Log entry: layer spacing, electron affinity and minimum direct gap of sheets that contain oxygen

The table holds 9 sheets that contain oxygen with their layer spacing, electron affinity and minimum direct gap, all calculated with PBE+D3(BJ) using the unnamed plane-wave code.

| crystal | form | layer spacing (Å) | electron affinity (eV) | minimum direct gap (eV) |
|---|---|---|---|---|
| LiHO | 5 layers | 4.1442 | 1.04 | 3.87 |
| MgZnH4O4 | 2 layers | 4.5966 | 1.28 | 2.60 |
| CdMoTeO6 | 2 layers | 9.1087 | 4.90 | 3.20 |
| LuBiS2O | 2 layers | 13.9182 | 4.30 | 0.59 |
| ZnH2O2 | 3 layers | 4.5661 | 1.51 | 2.39 |
| HgSO4 | 2 layers | 4.9063 | 5.26 | 2.04 |
| PbO | 2 layers | 5.9162 | 2.31 | 2.61 |
| WMoO4 | 5 layers | 4.9981 | 5.36 | 1.42 |
| SnO | 5 layers | 4.7779 | 3.98 | 1.78 |

On the whole the electron affinity goes up with the layer spacing, with some exceptions. One exception is LuBiS2O: its layer spacing is larger than that of WMoO4 (13.9182 Å against 4.9981 Å), yet its electron affinity is smaller (4.30 eV against 5.36 eV). Mean layer spacing: 4.4356 Å over the 3 crystals that contain hydrogen, 7.2709 Å over all others.